### Elastic constant C11 and Young's modulus for crystals of space group P6_3mc that contain sulfur

The following values are calculated, not measured: elastic constant C11 and Young's modulus for 8 crystals of space group P6_3mc that contain sulfur, obtained with PET-OMAD-S in UPET 0.3.1.

```
crystal  C11 (GPa)  Young's modulus (GPa)
ZnS          124.5                     89
BeHgS2        91.1                     78
ZnHgS2        91.0                     62
CdS           83.6                     45
CdHgS2        82.2                     42
MgHgS2        80.1                     42
HgS           77.7                     37
Li6ZnS4       56.9                     35
```

The Young's modulus and the elastic constant C11 broadly rise together. Crystals with a higher Young's modulus mostly also have a higher elastic constant C11. The highest Young's modulus in the table belongs to ZnS (89 GPa), and the lowest to Li6ZnS4 (35 GPa). For ZnS 89 GPa, CdS 45 GPa, HgS 37 GPa, with one element exchanged down the periodic table, the Young's modulus decreases monotonically.